Below are the maximum zone-centre phonon frequency without LO shift and elastic constant C13 of 14 crystals of space group P4mm. None of these values is measured: each was calculated with MACE-MPA-0, using MACE.

| crystal | max. phonon at Γ, no LO shift (cm⁻¹) | C13 (GPa) |
|---|---|---|
| ZrTi2TaN4 | 590 | 157 |
| Fe2Co2Ni3Pt | 234 | 159 |
| MnFe7Ni5Ir | 248 | 141 |
| LaInCu2Te2O2 | 406 | 40 |
| BaCaNb2O6 | 581 | 74 |
| ZnCo3Au3Pd | 202 | 132 |
| CoIr2RuSi8 | 361 | 171 |
| CeTi2Sn2Sb | 191 | 30 |
| Mg2ZnCoO4 | 494 | 116 |
| Th2AsIO2 | 448 | 68 |
| MnFeNi9Pt | 258 | 159 |
| CoPdRu2Si8 | 366 | 159 |
| ZrTi2Pb3O9 | 884 | 50 |
| Hf3MoC2N2 | 554 | 157 |

The elastic constant C13 ranges from 30 GPa for CeTi2Sn2Sb to 171 GPa for CoIr2RuSi8. Knowing the maximum zone-centre phonon frequency without LO shift of a crystal in this table tells us little about its elastic constant C13. A similar maximum zone-centre phonon frequency without LO shift does not imply a similar elastic constant C13. For ZrTi2TaN4 and BaCaNb2O6 the maximum zone-centre phonon frequencies without LO shift are 590 cm⁻¹ and 581 cm⁻¹, whereas the elastic constants C13 are 157 GPa and 74 GPa.